# Calculated maximum gap near the Fermi level, distance to the site's neighbours, change in volume per atom and substitution energy for germanium-doped crystals

In this exercise we look at 8 germanium-doped crystals. Their maximum gap near the Fermi level, distance to the site's neighbours, change in volume per atom and substitution energy were calculated with LDA, using CP2K, and are listed in the table.

| crystal | crystal structure | defect | max. gap near the Fermi level (eV) | mean distance to neighbours (Å) | change in volume (%) | substitution energy (eV) |
|---|---|---|---|---|---|---|
| Al5InSb6 | Pm | Ge-doped, cell of 24 atoms | 0.929 | 2.466 | -1.887 | 0.9 |
| ScAlGa2N4 | P-42m | Ge-doped, cell of 32 atoms | 2.624 | 1.870 | -1.040 | 3.7 |
| GaS | P6_3/mmc | Ge-doped, −2.25% biaxial strain in the (0001) plane, cell of 32 atoms | 0.659 | 2.388 | -0.168 | 1.9 |
| Al2SbAs | P-4m2 | Ge-doped, cell of 32 atoms | 0.776 | 2.450 | 0.118 | 1.5 |
| GaSe | R3m | Ge-doped, cell of 28 atoms | 0.368 | 2.514 | 0.137 | 1.7 |
| ZnSiP2 | I-42d | Ge-doped, cell of 32 atoms | 1.155 | 2.299 | 0.576 | 0.4 |
| P3N5 | Imm2 | Ge-doped, cell of 32 atoms | 2.439 | 1.771 | 1.370 | 3.2 |
| Al3InO6 | R3 | Ge-doped, cell of 40 atoms | 3.333 | 1.900 | 1.501 | 5.9 |

Looking at the maximum gap near the Fermi level column, the largest value belongs to Ge-doped Al3InO6 (3.333 eV) and the smallest to Ge-doped GaSe (0.368 eV). A larger maximum gap near the Fermi level mostly goes with a smaller distance to the site's neighbours in this table. Ge-doped Al5InSb6 goes against this tendency. Its maximum gap near the Fermi level is larger than that of Ge-doped GaS (0.929 eV against 0.659 eV), yet its distance to the site's neighbours, 2.466 Å, is larger than the 2.388 Å of Ge-doped GaS.

Each defect is neutral, and its energy is counted for atoms exchanged with the pure elements.